# Films that contain yttrium and their band gap and ionisation energy

The table lists the band gap and ionisation energy of 9 films that contain yttrium. All values were calculated with PBE in GPAW.

```
crystal        crystal structure    film  band gap (eV)  ionisation energy (eV)
YScAlN3(100)                C2/m   9.6 Å          0.804                   3.184
Y2ScInN4(100)              I-4m2   7.2 Å          1.071                   3.686
Y2O3(0001)                  R-3c   7.6 Å          2.592                   3.946
RbYS2(11-20)                R-3m   8.2 Å          2.509                   4.488
YAgF4(11-20)                R-3m   4.0 Å          2.858                   6.685
YClO(100)                 P4/nmm   5.9 Å          3.458                   6.699
YTaO4(010)                  C2/c  11.1 Å          3.690                   7.082
YVO4(001)                 I4_1/a   5.7 Å          3.058                   7.321
YF3(010)                    Pnma   6.9 Å          7.084                   9.112
```

A larger band gap usually means a higher ionisation energy in this table. The link is a tendency, not an exact one. One exception is Y2O3(0001) against RbYS2(11-20). Y2O3(0001) has the larger band gap (2.592 eV against 2.509 eV). Yet its ionisation energy is lower: 3.946 eV against 4.488 eV. The band gap is largest for YF3(010) (7.084 eV). It is smallest for YScAlN3(100) (0.804 eV).